# Crystals of space group Pm: net spin moment per atom, volume per atom and density

For each of 14 crystals of space group Pm the table gives net spin moment per atom, volume per atom and density from PBEsol calculations run in the unnamed plane-wave code. Whether each of these crystals can actually be made is not settled by such calculations, and some are purely hypothetical.

```json
[
  {"crystal": "FeCo3B4", "net moment per atom (μB)": 0.08, "volume per atom (Å³)": 7.6, "density (g/cm³)": 7.54},
  {"crystal": "Nb2Cr3Mo3N8", "net moment per atom (μB)": 0.40, "volume per atom (Å³)": 9.5, "density (g/cm³)": 8.07},
  {"crystal": "Hf2TiMoO8", "net moment per atom (μB)": 0.17, "volume per atom (Å³)": 10.8, "density (g/cm³)": 8.09},
  {"crystal": "GdY3Ti4O12", "net moment per atom (μB)": 0.49, "volume per atom (Å³)": 11.3, "density (g/cm³)": 5.93},
  {"crystal": "VGeN2F2", "net moment per atom (μB)": 0.16, "volume per atom (Å³)": 11.6, "density (g/cm³)": 4.53},
  {"crystal": "Zn3CoO4", "net moment per atom (μB)": 0.00, "volume per atom (Å³)": 11.7, "density (g/cm³)": 5.67},
  {"crystal": "Co8CuAg2Ir", "net moment per atom (μB)": 1.10, "volume per atom (Å³)": 11.9, "density (g/cm³)": 10.94},
  {"crystal": "Fe5Ni4Pt3", "net moment per atom (μB)": 1.42, "volume per atom (Å³)": 12.1, "density (g/cm³)": 12.59},
  {"crystal": "Mn2Fe3Ni4Pt3", "net moment per atom (μB)": 1.43, "volume per atom (Å³)": 12.2, "density (g/cm³)": 12.44},
  {"crystal": "VSnN2F2", "net moment per atom (μB)": 0.17, "volume per atom (Å³)": 12.3, "density (g/cm³)": 5.30},
  {"crystal": "CoNiCu4Ag2", "net moment per atom (μB)": 0.25, "volume per atom (Å³)": 12.6, "density (g/cm³)": 9.69},
  {"crystal": "VSiN2F2", "net moment per atom (μB)": 0.17, "volume per atom (Å³)": 13.1, "density (g/cm³)": 3.07},
  {"crystal": "V3Mn3Pb2", "net moment per atom (μB)": 0.50, "volume per atom (Å³)": 14.9, "density (g/cm³)": 10.19},
  {"crystal": "MnPb3Te2Se2", "net moment per atom (μB)": 0.62, "volume per atom (Å³)": 30.1, "density (g/cm³)": 7.52}
]
```

The largest net spin moment per atom belongs to Mn2Fe3Ni4Pt3, at 1.43 μB, and the smallest net spin moment per atom to Zn3CoO4, at 0.00 μB. Crystals with a larger net spin moment per atom tend to have a higher density. An exception: GdY3Ti4O12 has a larger net spin moment per atom than Hf2TiMoO8 (0.49 μB against 0.17 μB), yet its density is lower (5.93 g/cm³ against 8.09 g/cm³). Mean net spin moment per atom: 1.03 μB for the 3 crystals that contain nickel, 0.35 μB for the remaining ones. Down the group, the net spin moment per atom shows no steady trend: VSiN2F2 0.17 μB, VGeN2F2 0.16 μB, VSnN2F2 0.17 μB.